For this comparison I took 13 crystals of space group P6_3/mmc and calculated their densities with PBE, using the unnamed code. I include the mean atomic mass for reference. It depends only on the formula.

\begin{tabular}{lrr}
\hline
crystal & density (g/cm³) & mean atomic mass (u) \\
\hline
Ru2SiGe3 & 6.70 & 75 \\
Si2C & 3.46 & 23 \\
Cs2Cd & 2.68 & 126 \\
IrRu2 & 15.51 & 131 \\
K3Rh & 2.43 & 55 \\
KOs3 & 9.42 & 152 \\
Pb & 10.78 & 207 \\
Ti2W3 & 12.93 & 129 \\
ZrSb3 & 7.45 & 114 \\
Ir4Ru & 20.08 & 174 \\
Hf3N & 12.96 & 137 \\
BaBr3 & 4.92 & 94 \\
Ca3TlRh & 4.69 & 86 \\
\hline
\end{tabular}

I see a general tendency for the density to be higher when the mean atomic mass is higher. It is a tendency, not a law. The tendency does not hold for Cs2Cd compared with Ru2SiGe3. Although the mean atomic mass of Cs2Cd is higher (126 u against 75 u), its density, 2.68 g/cm³, is lower than the 6.70 g/cm³ of Ru2SiGe3. It may seem surprising that Cs2Cd, with its heavier atoms, is the less dense of the two. The explanation is the space each atom occupies, 78.2 Å³ for Cs2Cd against 18.5 Å³ for Ru2SiGe3. Because density is mean atomic mass over volume per atom, the larger volume outweighs the heavier mass.